Calculated gap between filled and empty levels, distance to the site's neighbours and change in volume per atom of point defects in crystals that contain silicon

The gap between filled and empty levels, distance to the site's neighbours and change in volume per atom in this table rest on calculations with r2SCAN in the unnamed plane-wave code and cover 15 point defects in crystals that contain silicon.

```
crystal      crystal structure                                                            defect  gap between filled and empty levels (eV)  mean distance to neighbours (Å)  change in volume (%)
Si3N4                   P6_3/m                                                          16.7% Pb                                       2.0                             2.07                   9.5
SiC                        R3m                                                          14.3% Sn                                       1.0                             2.08                   7.5
SiO2                    P3_221                                         H-doped, cell of 27 atoms                                       2.4                             1.96                   5.0
ZnSiN2                  Pna2_1                                        Sn-doped, cell of 32 atoms                                       3.3                             2.01                   3.6
CdCu2SiS4               Pmn2_1                                        Sb-doped, cell of 32 atoms                                       0.2                             2.52                   3.4
Si5GeN8                    I-4                                        Bi-doped, cell of 56 atoms                                       0.6                             2.16                   3.0
ZnSiP2                   I-42d                                        In-doped, cell of 32 atoms                                       0.0                             2.50                   2.2
In2Si2O7                  C2/m                                         C-doped, cell of 44 atoms                                       1.6                             1.80                   1.2
WSi2                    P6_222                                        Ge-doped, cell of 27 atoms                                       0.1                             2.64                   0.7
Mg2SiO4                  P-3m1                                         N-doped, cell of 42 atoms                                       0.0                             1.68                   0.7
CuAgHgSiSe4                I-4                                        Au-doped, cell of 32 atoms                                       0.0                             2.62                  -0.9
SiGe2Sn3N8                  Pm                                         V-doped, cell of 42 atoms                                       0.6                             1.88                  -1.0
Cu2HgSiTe4               I-42m                                        Zn-doped, cell of 40 atoms                                       0.4                             2.69                  -1.0
Sr3Si2Sb4                 C2/c                                        Se-doped, cell of 36 atoms                                       0.0                             2.41                  -1.4
HfSiSe                  P4/nmm  C-doped, −1% biaxial strain in the (001) plane, cell of 48 atoms                                       0.0                             2.33                  -1.7
```

The 4 crystals that contain nitrogen have a mean gap between filled and empty levels of 1.6 eV, the others a mean of 0.5 eV. A larger change in volume per atom generally goes along with a larger gap between filled and empty levels in this table, although the trend is not strict. Compared with V-doped SiGe2Sn3N8, In-doped ZnSiP2 has a larger change in volume per atom (2.2 % against -1.0 %) and still a gap between filled and empty levels that is smaller (0.0 eV against 0.6 eV).